For 11 crystals that contain gallium, the band gaps below were calculated with HSEsol in VASP 6.6.1. All crystal structures had first been relaxed with PBEsol. Only the mean atomic mass is taken from the formula. The calculations do not supply it.

```
crystal    structure  band gap (eV)  mean atomic mass (u)
Ga2SbP         P-4m2            0.8                 73.05
ScGaInN3          Pm            2.1                 45.25
AlGaB2N4        P3m1            4.8                 21.79
MgScGaC2       P-4m2            1.2                 32.60
ScGaN2         P-4m2            3.1                 35.67
GaInO3           R3c            3.3                 46.51
GaInSb2           Pm            0.3                107.02
Al2GaBN4          Pm            5.0                 23.82
AlGaAsP           Pm            1.8                 50.65
AlGa3AsP3        R3m            1.9                 50.50
Ga2CuAuO4      P-6m2            1.5                 57.99
```

As a tendency, the mean atomic mass is lower where the band gap is larger. The tendency does not hold for GaInO3 against MgScGaC2. With a band gap of 3.3 eV against 1.2 eV, GaInO3 still has a mean atomic mass of 46.51 u, which is higher than the 32.60 u of MgScGaC2. Those that contain nitrogen, 4 in all, average 3.8 eV in band gap. The remaining crystals average 1.5 eV. Of these, Al2GaBN4 has the largest band gap (5.0 eV) and GaInSb2 the smallest band gap (0.3 eV).